The table lists ionisation energy, minimum direct gap and electron affinity for 13 single layers, calculated with LDA in Quantum ESPRESSO. The crystal structures were relaxed beforehand with r2SCAN.

```
crystal,ionisation energy (eV),minimum direct gap (eV),electron affinity (eV)
B2SbN,4.726,0.2,4.6
ZrTe2I2,5.569,1.0,4.6
HfTe2I2,5.506,1.1,4.4
Sb2AsPS8,5.857,1.1,4.9
YTe2I2,5.792,1.2,4.7
LaTe2I2,5.916,1.2,4.8
NbS2I2,5.721,1.5,4.3
NbS2Br2,5.853,1.6,4.3
NbS2Cl2,5.895,1.6,4.3
Pt2SnS6,6.318,1.7,4.9
ZrNCl,6.928,2.1,5.0
SnO,5.704,3.1,2.7
Zn3CdBr8,7.238,3.2,4.0
```

The table shows a tendency for the minimum direct gap to be larger in crystals whose ionisation energy is higher. The tendency does not hold in every case. Compare LaTe2I2 and SnO: the former has the higher ionisation energy (5.916 eV against 5.704 eV), but its minimum direct gap is smaller (1.2 eV against 3.1 eV). For YTe2I2 and SnO, the ionisation energy is 5.792 eV and 5.704 eV respectively, nearly the same, whereas the minimum direct gap is 1.2 eV and 3.1 eV.